The table lists the substitution energy and maximum gap near the Fermi level of 18 point defects in crystals that contain tungsten. All values were calculated with PBE+D3(BJ) in VASP.

| crystal | crystal structure | defect | substitution energy (eV) | max. gap near the Fermi level (eV) |
|---|---|---|---|---|
| WMoSeS3 | P3m1 | Sb-doped, cell of 24 atoms | 5.4 | 0.618 |
| WMoSe3S | P3m1 | Bi-doped, cell of 24 atoms | 2.5 | 0.767 |
| W4TeSe7 | P3m1 | Sb-doped, cell of 48 atoms | 2.0 | 0.749 |
| WMoS4 | Pmma | Re-doped, cell of 24 atoms | 1.9 | 0.510 |
| WMoSe2S2 | P-6m2 | Br-doped, cell of 24 atoms | 1.9 | 0.527 |
| W2SeS3 | Pmm2 | Re-doped, cell of 24 atoms | 1.8 | 0.638 |
| W4Se3S5 | P3m1 | Cl-doped, cell of 36 atoms | 1.7 | 0.351 |
| CrWSe2S2 | P3m1 | As-doped, −2% biaxial strain in the (0001) plane, cell of 24 atoms | 1.6 | 0.252 |
| WSeS | P6_3mc | Br-doped, cell of 24 atoms | 1.3 | 0.465 |
| WMo3Se4S4 | R3m | P-doped, cell of 24 atoms | 1.1 | 0.440 |
| WMoTeSe3 | P3m1 | I-doped, cell of 36 atoms | 0.7 | 0.272 |
| WMo3S8 | Pmm2 | Se-doped, cell of 24 atoms | 0.5 | 0.768 |
| W4TeS7 | P3m1 | Mo-doped, cell of 36 atoms | -0.2 | 0.393 |
| WMoSe4 | P-6m2 | Nb-doped, −1.2% biaxial strain in the (0001) plane, cell of 24 atoms | -0.3 | 0.745 |
| WTeSe | P6_3mc | Mo-doped, −1.5% biaxial strain in the (0001) plane, cell of 24 atoms | -0.5 | 0.718 |
| W3MoSe7S | P3m1 | Ta-doped, cell of 36 atoms | -0.6 | 0.500 |
| WS2 | P6_3/mmc | Nb-doped, cell of 24 atoms | -0.7 | 0.732 |
| WSe2 | P6_3/mmc | Nb-doped, cell of 24 atoms | -0.8 | 0.746 |

The largest maximum gap near the Fermi level belongs to Se-doped WMo3S8 (0.768 eV). The smallest maximum gap near the Fermi level belongs to As-doped CrWSe2S2 (0.252 eV). Knowing the maximum gap near the Fermi level of a crystal here does not help predict its substitution energy. Compare Sb-doped W4TeSe7 (maximum gap near the Fermi level 0.749 eV, substitution energy 2.0 eV) with Nb-doped WSe2 (maximum gap near the Fermi level 0.746 eV, substitution energy -0.8 eV). The maximum gap near the Fermi level is close, the substitution energy is clearly different. All defects carry no charge. Atoms are exchanged with the pure elements when computing the energies.